The following table contains work function and density of states near the Fermi level for 10 films that contain nickel. The values were calculated with GPAW at the PBE level. All crystal structures had first been relaxed with PBEsol before the values were calculated.

```
crystal          crystal structure                     film  work function (eV)  DOS within 0.2 eV of the Fermi level (states/eV per atom)
YNi2B2C(100)                I4/mmm                    5.3 Å                4.07                                                       0.51
ZrNiSi2(100)                Pmn2_1                    5.8 Å                4.12                                                       0.65
Al2CoNi(001)                  P2_1                    9.1 Å                4.42                                                       0.62
NiSi2(111)                fluorite                    6.2 Å                4.49                                                       0.43
TiNiSi4(11-20)                R-3m                    7.3 Å                4.54                                                       0.48
NiSi(001)                        –   9 Å, Ni at the surface                4.71                                                       0.33
AlNi(110)                        –  14 Å, Al at the surface                4.75                                                       0.50
NiPt2Te2Se(100)                  –   8 Å, Se at the surface                4.87                                                       0.44
NiCuSe2S2(110)                P2/m                   11.6 Å                4.96                                                       0.58
Al5Ni7Pt2(110)                   –  14 Å, Pt at the surface                5.16                                                       0.56
```

Of all entries, the density of states near the Fermi level is highest for ZrNiSi2(100) (0.65 states/eV per atom) and lowest for NiSi(001) (0.33 states/eV per atom). The values in the table give no indication of a clear link between the density of states near the Fermi level and the work function.